Crystals that contain antimony compared by entropy at 298 K, Poisson's ratio and Young's modulus

Here are 10 crystals that contain antimony with their entropy at 298 K, Poisson's ratio and Young's modulus, all calculated with PET-OMAD-S in UPET 0.3.1.

| crystal | entropy at 298 K (J/(K·mol of atoms)) | Poisson's ratio | Young's modulus (GPa) |
|---|---|---|---|
| NbV3Fe4Sb4 (P-43m) | 28.38 | 0.38 | 120 |
| YSc3Pt4Sb4 (P-43m) | 36.11 | 0.30 | 143 |
| AlInSbAs (P3m1) | 36.80 | 0.29 | 64 |
| Y3ScPt4Sb4 (P-43m) | 37.94 | 0.29 | 132 |
| Ga2BSbAs2 (I-4m2) | 30.38 | 0.28 | 99 |
| NaSbTe2 (R-3m) | 48.15 | 0.27 | 41 |
| AlGa3Sb4 (R3m) | 37.38 | 0.26 | 68 |
| BaMg2SbAs (C2/m) | 37.49 | 0.23 | 67 |
| KZnSb (P6_3/mmc) | 44.06 | 0.21 | 48 |
| B3SbAs2 (Imm2) | 18.25 | 0.20 | 216 |

Crystals with a higher Young's modulus mostly have a lower entropy at 298 K, though not without exception. Compare Y3ScPt4Sb4 with AlInSbAs. The Young's modulus is 132 GPa for Y3ScPt4Sb4 and 64 GPa for AlInSbAs. The entropy at 298 K is 37.94 J/(K·mol of atoms) and 36.80 J/(K·mol of atoms). So Y3ScPt4Sb4 has the higher Young's modulus and yet the higher entropy at 298 K.